Calculated values of Young's modulus and lattice parameter a, crystals of space group Im-3m

The table lists the Young's modulus and lattice parameter a of 8 crystals of space group Im-3m, calculated with rigid-ion Morse in LAMMPS 22 Jul 2025. The column for mean atomic mass is derived from the formula of each crystal and involves no calculation.

| crystal | Young's modulus (GPa) | mean atomic mass (u) | a (Å) |
|---|---|---|---|
| Ba3SrZr4O12 | 258.2 | 53 | 8.3739 |
| Ba4ZrSn3O12 | 237.6 | 59 | 8.2863 |
| Ba3SrSn4O12 | 229.1 | 58 | 8.2221 |
| Ba4TiSn3O12 | 229.4 | 57 | 8.1883 |
| BaSr3Sn4O12 | 228.4 | 53 | 8.1647 |
| Sr4ZrTi3O12 | 243.4 | 39 | 7.9639 |
| Ba3CaTi4O12 | 220.9 | 42 | 7.9312 |
| BaCa3Ti4O12 | 225.0 | 32 | 7.7759 |

The largest and smallest values of Young's modulus are found for Ba3SrZr4O12 (258.2 GPa) and Ba3CaTi4O12 (220.9 GPa) respectively. In general, a larger lattice parameter a goes with a higher Young's modulus in this table. Compare Ba3SrSn4O12 and Sr4ZrTi3O12: the lattice parameter a is 8.2221 Å for Ba3SrSn4O12 and 7.9639 Å for Sr4ZrTi3O12, so Ba3SrSn4O12 has the larger lattice parameter a. Its Young's modulus is nevertheless lower, at 229.1 GPa against 243.4 GPa. Of the crystals listed, 3 contain zirconium. Their mean Young's modulus is 246.4 GPa, while the others average 226.6 GPa.